Below are degree of spin polarisation near the Fermi level, net spin moment per atom and density of states near the Fermi level for 11 crystals that contain cobalt. Every value is a calculated result. The calculations used r2SCAN+rVV10 and were run in the unnamed code. The crystal structures were relaxed beforehand with PBEsol.

```json
[
  {"crystal": "MnCo2Si (Heusler)", "degree of spin polarisation (%)": 100, "net moment per atom (μB)": 1.250, "DOS within 0.2 eV of the Fermi level (states/eV per atom)": 0.3},
  {"crystal": "Li4In2CoAu (R3m)", "degree of spin polarisation (%)": 24, "net moment per atom (μB)": 0.229, "DOS within 0.2 eV of the Fermi level (states/eV per atom)": 0.4},
  {"crystal": "CoPdSi (Amm2)", "degree of spin polarisation (%)": 48, "net moment per atom (μB)": 0.338, "DOS within 0.2 eV of the Fermi level (states/eV per atom)": 0.4},
  {"crystal": "CaCo2P2 (I4/mmm)", "degree of spin polarisation (%)": 23, "net moment per atom (μB)": 0.262, "DOS within 0.2 eV of the Fermi level (states/eV per atom)": 0.5},
  {"crystal": "AlCoAg2 (R-3m)", "degree of spin polarisation (%)": 44, "net moment per atom (μB)": 0.464, "DOS within 0.2 eV of the Fermi level (states/eV per atom)": 0.5},
  {"crystal": "Co3Au3Sn2 (R-3m)", "degree of spin polarisation (%)": 48, "net moment per atom (μB)": 0.565, "DOS within 0.2 eV of the Fermi level (states/eV per atom)": 0.5},
  {"crystal": "Co6Cu (R-3m)", "degree of spin polarisation (%)": 61, "net moment per atom (μB)": 1.538, "DOS within 0.2 eV of the Fermi level (states/eV per atom)": 0.7},
  {"crystal": "Co2Cu (P2/m)", "degree of spin polarisation (%)": 60, "net moment per atom (μB)": 1.229, "DOS within 0.2 eV of the Fermi level (states/eV per atom)": 0.7},
  {"crystal": "AlCoNi2 (R-3m)", "degree of spin polarisation (%)": 58, "net moment per atom (μB)": 0.659, "DOS within 0.2 eV of the Fermi level (states/eV per atom)": 0.8},
  {"crystal": "CoRu (P3m1)", "degree of spin polarisation (%)": 13, "net moment per atom (μB)": 0.794, "DOS within 0.2 eV of the Fermi level (states/eV per atom)": 0.9},
  {"crystal": "GdCo5 (P6/mmm)", "degree of spin polarisation (%)": 77, "net moment per atom (μB)": 2.483, "DOS within 0.2 eV of the Fermi level (states/eV per atom)": 1.2}
]
```

- As a rule, the net spin moment per atom is larger in crystals whose degree of spin polarisation near the Fermi level is higher.
- The tendency does not hold for every pair. For CoPdSi, the degree of spin polarisation near the Fermi level is higher than for CoRu (48 % and 13 %), but the net spin moment per atom is smaller (0.338 μB and 0.794 μB).
- The degree of spin polarisation near the Fermi level is highest for MnCo2Si (100 %) and lowest for CoRu (13 %).